# Table of density, density of states near the Fermi level and volume per atom for crystals of space group P4mm

For 13 crystals of space group P4mm, we calculated the density, density of states near the Fermi level and volume per atom with r2SCAN in VASP, and the results are listed in the table. Do not confuse the mean atomic mass with the calculated values. It is taken from the formula.

```
crystal     density (g/cm³)  DOS within 0.2 eV of the Fermi level (states/eV per atom)  volume per atom (Å³)  mean atomic mass (u)
TiTaCo3Ru3             11.4                                                       1.11                12.917                    89
MnCr3AlGa               7.1                                                       0.62                12.000                    51
Nb3Mo3C4                8.3                                                       0.46                12.303                    61
Ta2NbRu4W              13.8                                                       0.85                15.649                   130
Ba2VSbN4                6.1                                                       0.25                17.009                    63
Al2CuPt                 9.1                                                       0.31                14.279                    78
CuRhMo2                10.4                                                       1.17                14.321                    90
Ca4InBi                 4.0                                                       0.68                33.913                    81
BaSn2AsP                4.6                                                       0.49                34.332                    96
ScTaZnPt               11.8                                                       0.64                17.107                   122
WMoSi2Ge2               9.4                                                       0.10                14.219                    80
Cu3Sn2Bi3               9.6                                                       0.46                22.702                   132
ZrHf2MoN4              10.9                                                       0.41                11.398                    75
```

You will see that mean atomic mass and volume per atom tend to rise together: where the mean atomic mass is higher, the volume per atom is mostly larger as well. The tendency does not hold everywhere. Take TiTaCo3Ru3 and Ba2VSbN4: TiTaCo3Ru3 has the higher mean atomic mass, 89 u against 63 u, but its volume per atom of 12.917 Å³ is smaller than the 17.009 Å³ of Ba2VSbN4.

Keep in mind that such calculations say nothing about whether every one of these crystals can actually be made, and some are known only on paper.